**Crystals that contain chromium and their calculated band gap and maximum atomic spin moment**

We take 6 crystals that contain chromium and compare their band gap and maximum atomic spin moment, calculated with revPBE using SIESTA. The crystal structures were relaxed beforehand with PBE, a different method from the one used here. The band gaps here come from revPBE, which usually puts them below the measured values.

```
crystal            band gap (eV)  max. spin moment of an atom (μB)
CrSb (NiAs type)             0.0                               3.2
NaCrSe2 (R-3m)               0.8                               3.1
Li2NbCr3O8 (R-3m)            0.5                               2.8
YCrO3 (R3c)                  1.7                               2.6
HfCr2AlN4 (P2/m)             0.0                               2.5
CrGeO4 (Cmmm)                0.0                               2.1
```

Sorting by maximum atomic spin moment does not put the band gap in any recognisable order.